For 6 single layers, the ionisation energy and net spin moment per atom were calculated with WC, using Quantum ESPRESSO 7.5, and are collected in the table. Before these calculations, the structures were relaxed with PBEsol.

| crystal | ionisation energy (eV) | net moment per atom (μB) |
|---|---|---|
| MnBiSbTe4 | 4.447 | 0.71 |
| MnBiSbSe4 | 4.866 | 0.71 |
| CrAgP2Se6 | 5.411 | 0.30 |
| MnBi2S4 | 5.510 | 0.71 |
| NiSnBr4 | 5.723 | 0.33 |
| CrCl3 | 6.486 | 0.75 |

No consistent tendency links the net spin moment per atom to the ionisation energy among the listed crystals. CrCl3 shows the largest net spin moment per atom of the table and CrAgP2Se6 the smallest.